We ran SevenNet-l3i5 calculations in SevenNet on 13 point defects in crystals that contain gallium, and the table shows the resulting defect formation energy and outward shift of the neighbours.

| crystal | crystal structure | defect | defect formation energy (eV) | mean outward shift of neighbours (Å) |
|---|---|---|---|---|
| LaGa6Pd | P4/mmm | Pd-on-Ga antisite (next to 3 Ga and 2 Pd), cell of 32 atoms | -0.581 | 0.019 |
| GaInSb2 | P-4m2 | In-on-Ga antisite, cell of 32 atoms | 0.045 | 0.138 |
| Ga2Se3 | I4_1md | Se vacancy (3-fold site), cell of 39 atoms | 0.827 | 0.088 |
| Al2GaIn3As6 | P3m1 | Ga-on-As antisite (site 2 of 6), cell of 36 atoms | 1.562 | 0.006 |
| GaInP2 | R3m | In-on-P antisite (next to 1 Ga and 3 In), cell of 28 atoms | 1.837 | 0.208 |
| ScAl2GaO6 | R3 | Ga-on-Al antisite (site 1 of 2), cell of 40 atoms | 3.042 | 0.064 |
| CeGaNi2As | I4mm | Ce vacancy, cell of 24 atoms | 3.201 | 0.006 |
| AlGa3P4 | P-4m2 | Al vacancy, cell of 31 atoms | 3.649 | -0.198 |
| Ga4GeO8 | C2/m | O vacancy (next to 4 Ga), cell of 25 atoms | 4.622 | -0.058 |
| AlGa3O6 | R3 | O vacancy (site 2 of 2), cell of 39 atoms | 5.044 | -0.089 |
| Ga3InO6 | R3 | In vacancy, cell of 39 atoms | 7.905 | 0.105 |
| GaAlN2 | P3m1 | Al vacancy, cell of 35 atoms | 9.391 | 0.238 |
| Al3GaO6 | Cm | Al vacancy (site 2 of 3), cell of 29 atoms | 11.943 | 0.206 |

Knowing the outward shift of the neighbours of a crystal here does not tell you much about its defect formation energy, since the two are not related in any obvious way. The In-on-P antisite in GaInP2 and the Al vacancy in Al3GaO6 match closely in outward shift of the neighbours (0.208 Å versus 0.206 Å) but are well apart in defect formation energy, where the In-on-P antisite in GaInP2 has 1.837 eV and the Al vacancy in Al3GaO6 has 11.943 eV. These energies describe neutral defects, where atoms are exchanged with the pure elements.